For 8 crystals that contain strontium, the mean nearest-neighbour distance, effective hole mass and effective electron mass were calculated with PBE+D4 using CP2K, and the results are collected in the table below.

```
crystal	structure	mean nearest-neighbour distance (Å)	hole mass (mₑ)	electron mass (mₑ)
NaSrIn3P4	P-43m	2.6636	0.2	0.052
K5Sr2Sb3	I4/mmm	3.5466	0.5	0.156
K5BaSrSb3	I-4m2	3.5881	0.5	0.158
SrZnAsF	P4/nmm	2.5353	0.3	0.221
SrZnPF	P4/nmm	2.4810	0.4	0.247
Na4SrTe2F2	P4/mmm	2.6338	1.0	0.382
Ba2SrCl6	P-62m	3.1152	1.3	0.571
Sr2SeSO2	Cc	2.0492	1.5	0.731
```

In terms of effective electron mass, Sr2SeSO2 (0.731 mₑ) and NaSrIn3P4 (0.052 mₑ) mark the two ends of the range. As a rule, though not without exceptions, the crystals with a larger effective electron mass are also those with a larger effective hole mass. One departure from the trend involves SrZnAsF and K5Sr2Sb3. The effective electron mass is 0.221 mₑ for SrZnAsF and 0.156 mₑ for K5Sr2Sb3, whereas the effective hole mass is 0.3 mₑ and 0.5 mₑ respectively, so the effective hole mass of SrZnAsF is smaller despite its larger effective electron mass.

Some of the crystals considered exist only on paper, and calculations of this type give no indication of whether all of them can be made.